# Results for crystals of space group Fm-3m that contain tin: formation energy and volume per atom

Calculations with MS2 in VASP gave the formation energy and volume per atom shown below for 7 crystals of space group Fm-3m that contain tin. No calculation is needed for the mean atomic mass, which follows from the formula.

| crystal | formation energy (eV/atom) | mean atomic mass (u) | volume per atom (Å³) |
|---|---|---|---|
| InAg6Sn | -0.06 | 110.09 | 17.97 |
| InCu6Sn | 0.00 | 76.85 | 13.49 |
| InPd6Sn | -0.53 | 109.01 | 15.67 |
| TiSnPb2O6 | -2.03 | 67.70 | 12.73 |
| Ba2TiSnO6 | -2.91 | 53.72 | 13.39 |
| InAu6Sn | -0.09 | 176.92 | 17.98 |
| Sr6SnPbO2 | -1.56 | 88.36 | 27.53 |

Most crystals with a larger volume per atom also show a higher mean atomic mass. One exception is Sr6SnPbO2 against InAg6Sn: Sr6SnPbO2 has the larger volume per atom (27.53 Å³ against 17.97 Å³), yet its mean atomic mass is lower (88.36 u against 110.09 u).

Some of these crystals exist only on paper, and calculations of this kind do not show which ones can be made.